## Results for crystals of three elements, formation energy and Fermi velocity

Below are 7 crystals of three elements with their formation energy and Fermi velocity. The values were calculated with MS2, using GPAW 26.7.0.

| crystal | formation energy (eV/atom) | mean Fermi velocity (×10⁵ m/s) |
|---|---|---|
| BaAgAs (P-6m2) | -0.791 | 2.0 |
| TiTaAl2 (Cmmm) | -0.331 | 4.7 |
| MgCu2Ge (Heusler) | -0.042 | 7.6 |
| TiAl2W (Cmmm) | -0.195 | 4.4 |
| Cu2AgGe (Heusler) | 0.077 | 10.0 |
| BaAuAs (P-6m2) | -0.941 | 2.7 |
| ZnCu2Ge (Heusler) | 0.061 | 8.5 |

Cu2AgGe has the highest formation energy in the table (0.077 eV/atom). The lowest formation energy belongs to BaAuAs (-0.941 eV/atom). Crystals with a higher formation energy mostly have a higher Fermi velocity as well, though not without exceptions. Not every pair follows the tendency. BaAgAs has a higher formation energy than BaAuAs (-0.791 eV/atom against -0.941 eV/atom), yet its Fermi velocity of 2.0 ×10⁵ m/s is lower than the 2.7 ×10⁵ m/s of BaAuAs.